## Calculated minimum direct gaps for crystals that contain sulfur

For 12 crystals that contain sulfur we calculated the minimum direct gaps with PBEsol in GPAW 26.7.0, and the table collects the results. One thing to keep in mind is that the structures were relaxed with PBE before these calculations were done. The mean atomic mass is just the formula's atomic masses averaged, so it is not an output of the calculations.

```
crystal	mean atomic mass (u)	minimum direct gap (eV)
MgBeS4 (P2_1/c)	27	2.010
Al2HgS4 (P-42m)	55	1.533
Be2TeS (P-4m2)	44	1.520
Na2SO (P31m)	24	1.457
WS3 (P4/ncc)	70	0.957
LiTaS3 (R3c)	57	0.886
Cd4SeS3 (Cm)	78	0.732
Cd2SeS (Cm)	84	0.617
Cd2SeS (P6_3mc)	84	0.522
Zn3CdTe3S (Pmm2)	90	0.495
TaNbCu2S6 (Pmc2_1)	59	0.291
Pb6Te2SeS3 (P2/m)	139	0.274
```

The minimum direct gap is largest for MgBeS4 (2.010 eV) and smallest for Pb6Te2SeS3 (0.274 eV). In general, a larger minimum direct gap comes with a lower mean atomic mass in this table, with some exceptions.

Not every pair fits. For Cd2SeS (Cm) the minimum direct gap is 0.617 eV and for TaNbCu2S6 it is 0.291 eV, so Cd2SeS (Cm) is ahead there. Its mean atomic mass, however, is higher: 84 u for Cd2SeS (Cm), 59 u for TaNbCu2S6. A quick split helps here: the 4 crystals that contain selenium come to 0.536 eV in mean minimum direct gap, the others to 1.144 eV.